Point defects in crystals that contain tungsten: distance to the site's neighbours, change in volume per atom and density of states near the Fermi level

Below are the distance to the site's neighbours, change in volume per atom and density of states near the Fermi level of 11 point defects in crystals that contain tungsten, each calculated with PBEsol using VASP.

\begin{tabular}{lrrrrr}
\hline
crystal & crystal structure & defect & mean distance to neighbours (Å) & change in volume (\%) & DOS within 0.4 eV of the Fermi level (states/eV per atom) \\
\hline
HfTiW2O8 & Cmm2 & 6.25\% H & 2.01 & -0.533 & 0.391 \\
NbWCN & Pmma & 12.5\% Mo & 2.20 & -0.050 & 0.262 \\
PdIr2W & P-6m2 & Ag-doped, +0.75\% biaxial strain in the (0001) plane, cell of 36 atoms & 2.80 & 0.201 & 0.706 \\
WMoN2 & Pmn2\_1 & 6.25\% O & 2.22 & 0.313 & 0.425 \\
TiTaW2 & Pmmm & Sc-doped, cell of 32 atoms & 2.79 & 0.409 & 1.070 \\
Ti3WC4 & R-3m & B-doped, cell of 32 atoms & 2.18 & 0.517 & 0.273 \\
W3Mo & Cmmm & 4.17\% Zr & 2.76 & 0.673 & 0.476 \\
WMo2C3 & P-6m2 & Nb-doped, cell of 24 atoms & 2.22 & 0.812 & 0.249 \\
CoWSi4 & P4/mmm & Al-doped, cell of 24 atoms & 2.46 & 3.558 & 0.427 \\
HfWCN & P3m1 & 25\% S & 2.37 & 5.471 & 0.348 \\
WN & WC type & 25\% Sb & 2.36 & 10.371 & 0.363 \\
\hline
\end{tabular}

The density of states near the Fermi level and the distance to the site's neighbours tend to rise together in this table. I note an exception in HfTiW2O8 with 6.25% H and Nb-doped WMo2C3. The density of states near the Fermi level is 0.391 states/eV per atom for HfTiW2O8 with 6.25% H and 0.249 states/eV per atom for Nb-doped WMo2C3, and the distance to the site's neighbours is 2.01 Å and 2.22 Å, so the distance to the site's neighbours of HfTiW2O8 with 6.25% H is smaller. The density of states near the Fermi level is highest for Sc-doped TiTaW2 and lowest for Nb-doped WMo2C3, at 1.070 states/eV per atom and 0.249 states/eV per atom respectively.